For 11 crystals that contain tungsten, the table gives volume per atom, effective hole mass and density. The values come from PBE+D3(BJ) calculations that I run in VASP.

| crystal | structure | volume per atom (Å³) | hole mass (mₑ) | density (g/cm³) |
|---|---|---|---|---|
| WMo3S8 | Pm | 17.533 | 0.7 | 5.7 |
| WMoSeS3 | Pm | 17.993 | 0.7 | 7.0 |
| W3MoS8 | P-6m2 | 17.375 | 0.7 | 7.2 |
| WMoTeS3 | P3m1 | 18.851 | 0.8 | 7.4 |
| W3MoSeS7 | P3m1 | 17.669 | 0.8 | 7.4 |
| W3MoSe4S4 | Cm | 18.607 | 0.8 | 8.1 |
| W2SeS3 | P2/m | 18.031 | 0.7 | 8.3 |
| W2SeS3 | Cm | 18.024 | 0.7 | 8.3 |
| WSeS | Cm | 18.659 | 0.7 | 8.7 |
| W2Se3S | P-3m1 | 19.225 | 0.9 | 9.2 |
| W4Se7S | Cm | 19.568 | 0.8 | 9.3 |

The volume per atom ranges from 17.375 Å³ for W3MoS8 up to 19.568 Å³ for W4Se7S. As a rule, though not a strict one, a crystal with a larger volume per atom also has a higher density.

WMoTeS3 and W2SeS3 (P2/m) go against this: WMoTeS3 has the larger volume per atom (18.851 Å³ against 18.031 Å³), yet its density is lower, 7.4 g/cm³ against 8.3 g/cm³. Density is the mean atomic mass divided by the volume per atom. With the mass in u and the volume in Å³, multiplying by 1.6605 gives g/cm³. The crystals that contain molybdenum (6 of them) have a mean volume per atom of 18.005 Å³, the others one of 18.701 Å³.